Here we look at 15 crystals that contain scandium. The table shows their effective electron mass and longitudinal speed of sound. We calculated these values with r2SCAN, using the unnamed plane-wave code.

| crystal | structure | electron mass (mₑ) | longitudinal speed of sound (km/s) |
|---|---|---|---|
| ScAlO3 | R-3 | 2.71 | 9.51 |
| Sc3GaN4 | R-3m | 0.37 | 8.86 |
| Y2Sc5GaN8 | P4/mmm | 0.27 | 8.73 |
| ScAl3Ga2N6 | P3m1 | 1.02 | 8.62 |
| Sc5GaN6 | P-6m2 | 0.56 | 8.21 |
| Sc2SiGeO7 | Cm | 2.17 | 8.01 |
| Sc3Ga2InN6 | Cm | 0.49 | 7.80 |
| Sc4Ga2Ge3O15 | Cc | 0.47 | 7.46 |
| ScGaSiGeO7 | P1 | 0.47 | 7.44 |
| ScAlCu2O4 | P-3m1 | 0.63 | 7.11 |
| ScGaIn2O6 | P-6m2 | 0.27 | 6.80 |
| LuScAlBiO6 | R3 | 1.13 | 5.90 |
| ScIn2Cu3O6 | C2/m | 0.62 | 5.82 |
| Sc2PdPtSb2 | P-4m2 | 0.83 | 4.79 |
| ScAuGe | half-Heusler | 0.64 | 4.43 |

The longitudinal speed of sound and the effective electron mass do not follow each other in any clear way. Knowing one does not tell you the other in this table. Keep one limit in mind. These calculations do not show whether all of these crystals can be made. Some are known only on paper.